# Maximum atomic spin moment and density of states near the Fermi level of crystals of space group Pmm2: calculated values

This table contains 9 crystals of space group Pmm2. Their maximum atomic spin moment and density of states near the Fermi level were computed in CP2K with PBEsol.

| crystal | max. spin moment of an atom (μB) | DOS within 0.2 eV of the Fermi level (states/eV per atom) |
|---|---|---|
| Fe2NiPt | 2.73 | 0.87 |
| CoRu3 | 0.63 | 0.99 |
| MnFeCo2Ni4 | 3.31 | 0.90 |
| TiSnPbC | 1.60 | 0.59 |
| MnFeCoNi5 | 3.30 | 0.72 |
| KVSeO | 2.27 | 0.37 |
| CoCu2Ag | 1.69 | 0.89 |
| KVSO | 2.19 | 0.38 |
| KVTeO | 2.60 | 0.29 |

No clear relation between the density of states near the Fermi level and the maximum atomic spin moment is seen in this table. A steady fall of the density of states near the Fermi level is found down the group in the series KVSO 0.38 states/eV per atom, KVSeO 0.37 states/eV per atom, KVTeO 0.29 states/eV per atom. No conclusion can be drawn from such calculations as to whether each of these crystals can be made, and some have been described only on paper.